**Summary of density of states near the Fermi level, defect formation energy, maximum shift of a host atom and outward shift of the neighbours across point defects in crystals that contain copper**

For 7 point defects in crystals that contain copper, the table lists density of states near the Fermi level, defect formation energy, maximum shift of a host atom and outward shift of the neighbours. These are calculated values, obtained with PBE in VASP.

| crystal | crystal structure | defect | DOS within 0.4 eV of the Fermi level (states/eV per atom) | defect formation energy (eV) | max. shift of a host atom (Å) | mean outward shift of neighbours (Å) |
|---|---|---|---|---|---|---|
| Cu2SeS | P3m1 | Se vacancy (site 3 of 3), cell of 35 atoms | 0.35 | 2.11 | 1.154 | 0.883 |
| Al5Cu2AgIr2 | Cm | Al vacancy (next to 2 Ag, 2 Al, 3 Cu and 3 Ir), cell of 29 atoms | 0.39 | 2.06 | 0.318 | −0.018 |
| Cu3SbS4 | I-42m | Cu-on-S antisite, cell of 32 atoms | 0.36 | 1.61 | 0.406 | 0.221 |
| La2CuAgSb4 | P-4m2 | Sb vacancy (site 2 of 3), cell of 31 atoms | 0.28 | 1.21 | 0.057 | −0.017 |
| Cu4O3 | I4_1/amd | Cu vacancy (2-fold site), cell of 27 atoms | 0.46 | 0.57 | 0.150 | 0.150 |
| InCu2Ag3 | P-6m2 | Cu-on-Ag antisite (next to 12 Ag), cell of 24 atoms | 0.29 | 0.39 | 0.088 | −0.034 |
| AlNiCu | P3m1 | Al-on-Ni antisite, cell of 27 atoms | 0.53 | −0.46 | 0.106 | 0.017 |

The outward shift of the neighbours ranges from −0.034 Å for the Cu-on-Ag antisite in InCu2Ag3 up to 0.883 Å for the Se vacancy in Cu2SeS. If you compare two crystals, the one with the larger outward shift of the neighbours usually has the larger maximum shift of a host atom as well. The Al-on-Ni antisite in AlNiCu has a larger outward shift of the neighbours than the Al vacancy in Al5Cu2AgIr2 (0.017 Å against −0.018 Å), but its maximum shift of a host atom, 0.106 Å, is smaller than that of the Al vacancy in Al5Cu2AgIr2, 0.318 Å. The mean outward shift of the neighbours is −0.023 Å for the 3 crystals that contain silver and 0.318 Å for all the others.

The defects are all neutral, and their energies refer to atoms exchanged with the pure elements.